# Calculated maximum atomic spin moment and maximum gap near the Fermi level of point defects in crystals that contain vanadium

The table lists maximum atomic spin moment and maximum gap near the Fermi level for 6 point defects in crystals that contain vanadium. All values were calculated with PBE in SIESTA 5.4.2. The geometries come from an earlier relaxation with PBEsol.

```
crystal,crystal structure,defect,max. spin moment of an atom (μB),max. gap near the Fermi level (eV)
VAlSe4,I-4,"V-on-Al antisite, +1.2% biaxial strain in the (001) plane, cell of 30 atoms",1.024,0.23
VCoNiSi3,R3m,"Co-on-Si antisite (next to 3 Co and 1 Ni), cell of 24 atoms",0.991,0.25
Ta3VO10,Amm2,10% N,0.697,0.75
YVO4,I4_1/amd,"V vacancy, cell of 35 atoms",0.376,1.13
Na3VO4,I-42m,"V vacancy, cell of 31 atoms",0.261,1.26
VTl3S4,I-43m,"I-doped, cell of 32 atoms",0.894,1.61
```

Of these crystals, I-doped VTl3S4 has the largest maximum gap near the Fermi level, at 1.61 eV. The V-on-Al antisite in VAlSe4 has the smallest maximum gap near the Fermi level, at 0.23 eV. In general, the larger the maximum atomic spin moment, the smaller the maximum gap near the Fermi level. Not every pair fits. For I-doped VTl3S4 the maximum atomic spin moment is 0.894 μB, for the V vacancy in YVO4 it is 0.376 μB, so I-doped VTl3S4 has the larger maximum atomic spin moment. Its maximum gap near the Fermi level, 1.61 eV, is still larger than that of the V vacancy in YVO4, 1.13 eV.